Comparison of films that contain gallium by calculated mean nearest-neighbour distance, minimum direct gap, ionisation energy and electron affinity

Listed below are the mean nearest-neighbour distance, minimum direct gap, ionisation energy and electron affinity of 16 films that contain gallium, as calculated with PBE in VASP.

```
crystal	crystal structure	film	mean nearest-neighbour distance (Å)	minimum direct gap (eV)	ionisation energy (eV)	electron affinity (eV)
GaInCu2O4(11-20)	P-3m1	4.8 Å	1.8841	0.3	4.70	4.408
Al3Ga2Sb3As2(010)	Cm	6.4 Å	2.5631	0.4	4.96	4.756
Ga2AsN(11-20)	R3m	7.3 Å	2.0657	0.6	4.91	4.435
Ga2In3Sb4As(11-20)	R3m	9.0 Å	2.6936	0.7	4.64	3.893
Ga4CdAs4Se(11-20)	R3m	6.2 Å	2.4825	0.8	5.13	4.522
GaBPN(11-20)	R3m	9.6 Å	1.7327	0.9	5.08	4.167
GaIn2As2P(100)	Imm2	8.4 Å	2.4803	1.0	4.98	3.991
AlGaSbP(11-20)	P3m1	8.3 Å	2.4356	1.2	5.06	3.878
Al3GaSb3As(11-20)	R3m	4.3 Å	2.5628	1.5	5.16	3.680
AlGa2As2P(11-20)	P3m1	8.0 Å	2.4113	1.5	5.21	4.040
Al2GaP3(010)	Cc	11.7 Å	2.3582	1.6	5.61	4.389
NbGaO4(100)	Cmmm	6.5 Å	1.8557	2.0	7.46	5.718
AlGa4P5(100)	Imm2	3.9 Å	2.3034	2.0	5.68	3.685
ScGaO3(100)	Pnma	8.1 Å	1.9484	2.4	6.25	3.811
AlGaO3(0001)	R-3	4.5 Å	1.8249	2.6	5.85	3.203
TaGaO4(010)	Pmc2_1	5.0 Å	1.9603	3.3	7.87	4.544
```

The ionisation energy is highest for TaGaO4(010) (7.87 eV) and lowest for Ga2In3Sb4As(11-20) (4.64 eV). In most cases, the ionisation energy is higher where the minimum direct gap is larger. An exception to this tendency is provided by Ga2In3Sb4As(11-20) and Al3Ga2Sb3As2(010): Ga2In3Sb4As(11-20) has the larger minimum direct gap of the two (0.7 eV against 0.4 eV), yet its ionisation energy (4.64 eV) is lower than that of Al3Ga2Sb3As2(010) (4.96 eV). GaIn2As2P(100) and Ga4CdAs4Se(11-20) likewise run counter to the trend, since for GaIn2As2P(100) a larger minimum direct gap (1.0 eV versus 0.8 eV) is accompanied by a lower ionisation energy (4.98 eV versus 5.13 eV). The 5 crystals that contain oxygen have a mean ionisation energy of 6.43 eV, compared with 5.13 eV for the remaining crystals.